For this report, 8 indium vacancies were studied. Their defect formation energy, outward shift of the neighbours and maximum shift of a host atom, as calculated with PET-OMat-S+D3(BJ) in UPET 0.3.1, are shown in the table.

| crystal | crystal structure | defect | defect formation energy (eV) | mean outward shift of neighbours (Å) | max. shift of a host atom (Å) |
|---|---|---|---|---|---|
| Al3In2Sb5 | R3m | In vacancy (site 1 of 2), cell of 29 atoms | 1.9 | -0.516 | 0.57 |
| InAs | wurtzite | In vacancy, cell of 35 atoms | 2.7 | -0.431 | 0.44 |
| InCuGeSe4 | I-4 | In vacancy, cell of 34 atoms | 2.9 | -0.474 | 0.52 |
| AlIn4As4P | R3m | In vacancy (site 3 of 4), cell of 29 atoms | 3.7 | -0.274 | 0.51 |
| GaIn2P3 | P3m1 | In vacancy (site 1 of 2), cell of 23 atoms | 4.0 | -0.251 | 0.28 |
| GaIn5P6 | P3m1 | In vacancy (site 3 of 5), cell of 35 atoms | 4.1 | -0.270 | 0.29 |
| YScIn2N4 | Pmmm | In vacancy, cell of 31 atoms | 4.1 | 0.136 | 0.17 |
| Sc5In2N7 | C2/m | In vacancy, cell of 27 atoms | 4.8 | 0.094 | 0.11 |

The maximum shift of a host atom and the outward shift of the neighbours tend to move in opposite directions, so a larger maximum shift of a host atom usually comes with a smaller outward shift of the neighbours. An exception is the In vacancy in AlIn4As4P: its maximum shift of a host atom is larger than that of the In vacancy in InAs (0.51 Å against 0.44 Å), yet its outward shift of the neighbours is larger (-0.274 Å against -0.431 Å). The defects are neutral, and their energies are given for atoms exchanged with the pure elements.